The calculations covered 8 films with (10-10) faces. They were done in VASP 6.6.1 with r2SCAN. The table records the density of states near the Fermi level and work function for each. Before these calculations, the structures were relaxed with LDA.

| crystal | crystal structure | film | DOS within 0.2 eV of the Fermi level (states/eV per atom) | work function (eV) |
|---|---|---|---|---|
| CoPd(10-10) | P-3m1 | 4.5 Å | 0.9 | 5.0 |
| ScRuGe(10-10) | P-62m | 5.9 Å | 0.8 | 3.9 |
| YMgGa(10-10) | P-62m | 12.3 Å | 0.6 | 3.3 |
| Hf2CN(10-10) | P-3m1 | 10.9 Å | 0.4 | 3.5 |
| CuSn(10-10) | NiAs type | 10.6 Å | 0.4 | 4.5 |
| TiO(10-10) | P-62m | 15.6 Å | 0.3 | 3.9 |
| MnPdGe(10-10) | P-62m | 16.0 Å | 0.3 | 4.4 |
| Al5W(10-10) | P6_322 | 12.6 Å | 0.3 | 4.2 |

Knowing the density of states near the Fermi level did not help to predict the work function here. The two were not clearly related.